**Calculation results for films that contain silicon, density of states near the Fermi level and work function**

The table covers 10 films that contain silicon. Its columns give the density of states near the Fermi level and work function. Every value comes from a calculation with SCAN in GPAW 26.7.0. Relaxation of the structures was done first, with LDA.

| crystal | crystal structure | film | DOS within 0.2 eV of the Fermi level (states/eV per atom) | work function (eV) |
|---|---|---|---|---|
| TiSi(010) | – | 10 Å, Ti at the surface | 0.620 | 3.7 |
| Hf2Si(101) | I4/mcm | 10.0 Å | 0.555 | 3.5 |
| W3Si4Ge2(010) | C2/m | 6.8 Å | 0.668 | 4.4 |
| Ti3Mo2Si5(010) | – | 10 Å, Mo at the surface | 0.798 | 4.2 |
| Zr2Ti3Si5(010) | – | 10 Å, Zr at the surface | 0.576 | 3.2 |
| TiTaSi4(001) | – | 8 Å, Ta at the surface | 0.647 | 4.2 |
| TiSi2(001) | – | 8 Å, Ti at the surface | 0.694 | 3.8 |
| VSi2(001) | – | 10 Å, V at the surface | 0.736 | 4.2 |
| Ta2V3Si10(001) | – | 10 Å, Ta at the surface | 0.589 | 3.9 |
| Hf2Ti3Si5(010) | – | 10 Å, Hf at the surface | 0.489 | 3.5 |

Crystals with a higher density of states near the Fermi level mostly have a larger work function as well. Check Ti3Mo2Si5(010) and W3Si4Ge2(010) for yourself. Ti3Mo2Si5(010) has the higher density of states near the Fermi level (0.798 states/eV per atom, against 0.668 states/eV per atom for W3Si4Ge2(010)), yet its work function (4.2 eV) is smaller than that of W3Si4Ge2(010) (4.4 eV). Ti3Mo2Si5(010) has the highest density of states near the Fermi level in the table, at 0.798 states/eV per atom. Hf2Ti3Si5(010) has the lowest, at 0.489 states/eV per atom.